**Calculated volume per atom and density of crystals with the cubic perovskite structure that contain iodine**

This table gathers calculated values of volume per atom and density for 8 crystals with the cubic perovskite structure that contain iodine. The calculations used PBE and were run in VASP. We list the mean atomic mass for reference. It follows from the formula.

\begin{tabular}{lrrr}
\hline
crystal & volume per atom (Å³) & mean atomic mass (u) & density (g/cm³) \\
\hline
NaCaI3 & 46.4 & 88.8 & 3.2 \\
BeSnI3 & 44.4 & 101.7 & 3.8 \\
NaCdI3 & 42.4 & 103.2 & 4.0 \\
CsSnI3 & 49.4 & 126.5 & 4.3 \\
CsGeI3 & 42.0 & 117.2 & 4.6 \\
CdCuI3 & 32.7 & 111.3 & 5.7 \\
HgPI3 & 34.9 & 122.5 & 5.8 \\
TlCuI3 & 34.1 & 129.7 & 6.3 \\
\hline
\end{tabular}

As a general tendency, the volume per atom is smaller in crystals whose density is higher. Compare CsSnI3 and BeSnI3: the density is higher for CsSnI3 (4.3 g/cm³ against 3.8 g/cm³), while the volume per atom of CsSnI3 is larger (49.4 Å³ against 44.4 Å³). Although CsSnI3 has the larger volume per atom, it is the denser of the two because its atoms are heavier on average, at 126.5 u against 101.7 u for BeSnI3. In this set, the volume per atom spans 32.7 Å³ (CdCuI3) to 49.4 Å³ (CsSnI3).